Calculated mean nearest-neighbour distances of crystals of space group I4mm

We calculated the mean nearest-neighbour distances of 9 crystals of space group I4mm with rVV10, using VASP, and collect the results in the table below. Unlike the other columns, the mean atomic mass does not result from the calculations and is obtained from the formula alone.

\begin{tabular}{lrr}
\hline
crystal & mean nearest-neighbour distance (Å) & mean atomic mass (u) \\
\hline
MnFeNi & 2.45 & 56.5 \\
IrWO5 & 1.87 & 65.2 \\
HfNiPbO4 & 2.02 & 72.6 \\
HfPdPbO4 & 2.05 & 79.4 \\
HfPtPbO4 & 2.04 & 92.1 \\
Ga4BiSb3 & 2.88 & 106.6 \\
CdPdSb3 & 2.91 & 116.8 \\
CdAgSb3 & 2.95 & 117.1 \\
CdPtSb3 & 2.86 & 134.6 \\
\hline
\end{tabular}

The largest mean nearest-neighbour distance in the table belongs to CdAgSb3 (2.95 Å) and the smallest mean nearest-neighbour distance to IrWO5 (1.87 Å). The mean nearest-neighbour distance and the mean atomic mass are positively correlated: where the mean nearest-neighbour distance is larger, the mean atomic mass is usually higher too. For MnFeNi and HfNiPbO4 the trend is reversed: MnFeNi has the larger mean nearest-neighbour distance of the two (2.45 Å against 2.02 Å), while its mean atomic mass is lower (56.5 u against 72.6 u). The mean nearest-neighbour distance shows no monotonic trend along HfNiPbO4 2.02 Å, HfPdPbO4 2.05 Å, HfPtPbO4 2.04 Å, although only one element changes, descending through its group.